Using GPAW 26.7.0 with TASK, band gap, effective hole mass and effective electron mass were calculated for 7 crystals that contain phosphorus. The table gives the results. Relaxation of the structures was done separately, with PBE, before the runs listed here. The mean atomic mass is not a calculated result. It follows directly from the formula.

| crystal | structure | band gap (eV) | mean atomic mass (u) | hole mass (mₑ) | electron mass (mₑ) |
|---|---|---|---|---|---|
| GaAlP2 | P-4m2 | 2.35 | 39.7 | 0.3 | 0.4 |
| Zn2SiGeP4 | I-4 | 1.69 | 44.4 | 0.3 | 0.5 |
| GaP | wurtzite | 2.23 | 50.3 | 0.3 | 0.2 |
| Ga2InP3 | R3 | 1.82 | 57.9 | 0.3 | 0.2 |
| ZrCoP | half-Heusler | 1.58 | 60.4 | 1.1 | 1.8 |
| Ga4As3P | P3m1 | 1.51 | 66.8 | 0.2 | 0.2 |
| Ga4As3P | I-42m | 1.63 | 66.8 | 0.2 | 0.1 |

The effective electron mass ranges from 0.1 mₑ for Ga4As3P (I-42m) to 1.8 mₑ for ZrCoP. A larger effective electron mass tends to come with a larger effective hole mass in this set.